**Mean nearest-neighbour distance and surface energy of films with (110) faces**

We calculated the mean nearest-neighbour distance and surface energy of 8 films with (110) faces with PBE, using GPAW. The results are shown in the table below.

| crystal | crystal structure | film | mean nearest-neighbour distance (Å) | surface energy (J/m²) |
|---|---|---|---|---|
| GePbSe2(110) | P4/mmm | 6.0 Å | 2.67 | 0.0 |
| ZrTiC2(110) | P4/mmm | 6.8 Å | 2.20 | 1.5 |
| Li2AgSn(110) | F-43m | 7.0 Å | 2.73 | 0.7 |
| CdS(110) | zinc blende | 12.6 Å | 2.52 | 0.4 |
| RbKIBr(110) | P4/mmm | 10.6 Å | 3.50 | 0.1 |
| ScAg(110) | CsCl type | 12.2 Å | 2.91 | 1.1 |
| LaC2(110) | I4/mmm | 5.6 Å | 1.75 | 0.6 |
| W(110) | bcc | 11.3 Å | 2.70 | 3.3 |

Among these crystals, the mean nearest-neighbour distance is largest for RbKIBr(110), where it reaches 3.50 Å. It is smallest for LaC2(110), at 1.75 Å. Sorting the crystals by mean nearest-neighbour distance does not bring any order into the surface energy. In this table, the two properties are not clearly related. Looking only at the mean nearest-neighbour distance, we could hardly tell Li2AgSn(110) (2.73 Å) from W(110) (2.70 Å). Their surface energy, however, is clearly different, with 0.7 J/m² for Li2AgSn(110) and 3.3 J/m² for W(110).